## Computed shear modulus and bulk modulus of crystals of space group Cm

Here you will find calculated values of the shear modulus and bulk modulus for 12 crystals of space group Cm. The calculations were done with PET-MAD-S 1.6+D3(BJ) in UPET.

```
crystal     shear modulus (GPa)  bulk modulus (GPa)
Al5InAs2P4                41.72                75.9
W3MoS6O2                  37.57                58.0
Ga2InSb3                  26.53                47.4
TiSn3Se2S6                27.90                47.1
Mo5Te2Se8                 29.62                38.9
GeSn2Se4S2                18.84                38.4
Bi4Te3S3                  18.22                34.2
Hf4PtSe2S8                21.55                33.6
In3SbSe4S2                11.37                31.1
Bi4Sb2Te9                 15.77                28.2
Sb4TeSe3S2                13.62                27.9
SnPI                      12.75                25.9
```

The bulk modulus and the shear modulus tend to go together in this table: a higher bulk modulus usually comes with a higher shear modulus. Ga2InSb3 and Mo5Te2Se8 go against this tendency. The bulk modulus of Ga2InSb3 (47.4 GPa) is higher than that of Mo5Te2Se8 (38.9 GPa), yet its shear modulus (26.53 GPa) is lower than the shear modulus of Mo5Te2Se8 (29.62 GPa).

Among the crystals, 3 contain indium. Their mean bulk modulus is 51.5 GPa, compared with 36.9 GPa for the others. Of all crystals in the table, Al5InAs2P4 has the highest bulk modulus (75.9 GPa) and SnPI the lowest (25.9 GPa).